Crystals of space group R-3m, calculated density of states near the Fermi level and Fermi velocity

This table holds calculated density of states near the Fermi level and Fermi velocity for 9 crystals of space group R-3m. The method was AM05, and the program was Elk. Before these calculations, the geometries were relaxed with PBEsol.

| crystal | DOS within 0.2 eV of the Fermi level (states/eV per atom) | mean Fermi velocity (×10⁵ m/s) |
|---|---|---|
| InAuO2 | 0.162 | 1.9 |
| ZrTaC2 | 0.281 | 7.3 |
| TaNbC2 | 0.334 | 7.6 |
| AlNi | 0.396 | 6.4 |
| TaVC2 | 0.397 | 5.0 |
| MgAl | 0.416 | 11.8 |
| Li | 0.495 | 7.7 |
| VMoC2 | 0.555 | 5.2 |
| CoCu | 1.000 | 3.4 |

In this set, the Fermi velocity does not follow the density of states near the Fermi level. The Fermi velocity is highest for MgAl and lowest for InAuO2. The two values are 11.8 ×10⁵ m/s and 1.9 ×10⁵ m/s.